The 12 films with (11-20) faces in the following table were each treated with LDA in SIESTA, and the table shows the calculated mean nearest-neighbour distance, minimum direct gap, surface energy and ionisation energy.

```
crystal          crystal structure   film  mean nearest-neighbour distance (Å)  minimum direct gap (eV)  surface energy (J/m²)  ionisation energy (eV)
Cd2TeSe(11-20)                P3m1  4.4 Å                               2.6116                     2.37                  0.341                     5.9
AlP(11-20)                wurtzite  9.7 Å                               2.3314                     1.84                  1.056                     5.7
Ge2TeS(11-20)                  R3m  6.0 Å                               2.4995                     0.61                  0.558                     4.9
NaTlF2(11-20)                 R-3m  3.5 Å                               2.2098                     4.18                  0.329                     6.1
ZnSiN2(11-20)                 P3m1  6.1 Å                               1.7470                     1.50                  1.649                     5.6
CdHgS2(11-20)                  R3m  6.2 Å                               2.4658                     1.48                  0.562                     5.7
ScInN2(11-20)                 P3m1  5.3 Å                               2.0382                     1.20                  1.802                     4.6
Li2S(11-20)               P6_3/mmc  3.9 Å                               2.3271                     3.02                  0.622                     4.6
MgCdTe2(11-20)                P3m1  6.9 Å                               2.7475                     2.29                  0.402                     5.8
MgPbTeSe(11-20)                R3m  4.3 Å                               2.6772                     2.26                  0.394                     5.2
GaInSb2(11-20)                P3m1  4.4 Å                               2.6394                     1.28                  0.474                     5.1
In2CO(11-20)                 P-6m2  3.9 Å                               2.1416                     1.01                  0.955                     4.9
```

The largest mean nearest-neighbour distance here is that of MgCdTe2(11-20), 2.7475 Å, and the smallest is found for ZnSiN2(11-20), 1.7470 Å. The surface energy and the mean nearest-neighbour distance broadly move in opposite directions. A crystal with a higher surface energy will usually have a smaller mean nearest-neighbour distance, though not always. The trend does not hold everywhere. Compare Ge2TeS(11-20) and NaTlF2(11-20), with a surface energy of 0.558 J/m² and 0.329 J/m² respectively. Although Ge2TeS(11-20) has the higher surface energy, its mean nearest-neighbour distance of 2.4995 Å is larger than the 2.2098 Å found for NaTlF2(11-20).